Table of minimum direct gap and density for crystals that contain fluorine

This exercise uses calculated data for 11 crystals that contain fluorine. The table gives minimum direct gap and density, obtained with LDA in VASP. One column is not a calculated result. The mean atomic mass follows from the formula of each crystal.

| crystal | structure | minimum direct gap (eV) | density (g/cm³) | mean atomic mass (u) |
|---|---|---|---|---|
| NaPF4 | R-3m | 3.26 | 3.200 | 21.7 |
| KF | rock salt | 6.33 | 2.794 | 29.0 |
| Os2P2NF | Pc | 0.47 | 10.403 | 79.2 |
| CsPbF3 | cubic perovskite | 2.28 | 6.238 | 79.4 |
| CsAsF6 | R-3 | 5.63 | 4.434 | 40.2 |
| AlF3 | ReO3 type | 8.51 | 3.065 | 21.0 |
| CaHfO2F2 | R3m | 5.54 | 6.888 | 48.1 |
| KZnF3 | cubic perovskite | 5.84 | 4.248 | 32.3 |
| Cs2SnF6 | P-3m1 | 5.67 | 5.292 | 55.4 |
| ZnCdF4 | Cmmm | 2.77 | 5.472 | 42.3 |
| YF3 | Immm | 7.15 | 4.313 | 36.5 |

Next we compare the density with the minimum direct gap. Crystals with a higher density mostly have a smaller minimum direct gap. An example against the trend is Cs2SnF6 compared with NaPF4. With 5.292 g/cm³ against 3.200 g/cm³, Cs2SnF6 has the higher density. Its minimum direct gap, however, is larger: 5.67 eV against 3.26 eV. The largest minimum direct gap in the table belongs to AlF3, at 8.51 eV. The smallest belongs to Os2P2NF, at 0.47 eV.

With LDA, calculated volumes are usually slightly too small. This makes the densities slightly too high.